# Table of density of states at the Fermi level, mean nearest-neighbour distance, bulk modulus and formation energy for crystals of space group Cmmm

We consider 9 crystals of space group Cmmm. Their density of states at the Fermi level, mean nearest-neighbour distance, bulk modulus and formation energy were calculated with the unnamed code at the PBE level and are listed below.

\begin{tabular}{lrrrr}
\hline
crystal & DOS at the Fermi level (states/eV per atom) & mean nearest-neighbour distance (Å) & bulk modulus (GPa) & formation energy (eV/atom) \\
\hline
TiNb & 1.8 & 2.84 & 138.01 & 0.04 \\
TiMo & 1.2 & 2.68 & 175.80 & -0.08 \\
NbMn & 1.2 & 2.58 & 181.00 & 0.09 \\
VWO4 & 0.4 & 1.96 & 218.33 & -2.14 \\
TaMo & 0.7 & 2.76 & 225.24 & -0.10 \\
TiWO4 & 0.6 & 1.99 & 234.17 & -2.40 \\
NbW & 0.6 & 2.80 & 234.48 & -0.05 \\
TaW & 0.8 & 2.79 & 244.54 & -0.06 \\
WMoO4 & 0.3 & 1.98 & 273.79 & -1.87 \\
\hline
\end{tabular}

As the bulk modulus increases, the density of states at the Fermi level mostly decreases. TaW and VWO4 form an exception: with bulk modulus values of 244.54 GPa and 218.33 GPa, the density of states at the Fermi level of TaW (0.8 states/eV per atom) is higher than that of VWO4 (0.4 states/eV per atom). The bulk modulus is highest for WMoO4, at 273.79 GPa, and lowest for TiNb, at 138.01 GPa.